Density and mean nearest-neighbour distance of crystals that contain indium

The values of density and mean nearest-neighbour distance below were calculated, not measured. They cover 9 crystals that contain indium and were obtained with CHGNet 0.3.0 in the chgnet package. The formula of each crystal fixes its mean atomic mass. The calculations play no part in it.

| crystal | density (g/cm³) | mean nearest-neighbour distance (Å) | mean atomic mass (u) |
|---|---|---|---|
| MgGaInO4 (R3m) | 5.3 | 2.01 | 39.0 |
| InSb (zinc blende) | 5.4 | 2.88 | 118.3 |
| In2O3 (R-3c) | 7.0 | 2.15 | 55.5 |
| DyIn5Rh (P4/mmm) | 8.5 | 2.91 | 119.9 |
| ScAl2InN4 (P3m1) | 4.3 | 1.97 | 33.7 |
| LiInAg2 (Heusler) | 7.6 | 2.88 | 84.4 |
| In3AsP2 (Imm2) | 4.8 | 2.59 | 80.2 |
| ScGaIn2N4 (I-4) | 5.7 | 2.05 | 50.0 |
| Ca3In (Fm-3m) | 3.0 | 3.48 | 58.8 |

The mean nearest-neighbour distance ranges from 1.97 Å for ScAl2InN4 to 3.48 Å for Ca3In. Sorting by the mean atomic mass roughly sorts the crystals by the mean nearest-neighbour distance as well, in the same direction. The tendency does not hold for InSb and Ca3In. InSb has a higher mean atomic mass (118.3 u vs. 58.8 u). Its mean nearest-neighbour distance is nonetheless smaller (2.88 Å vs. 3.48 Å).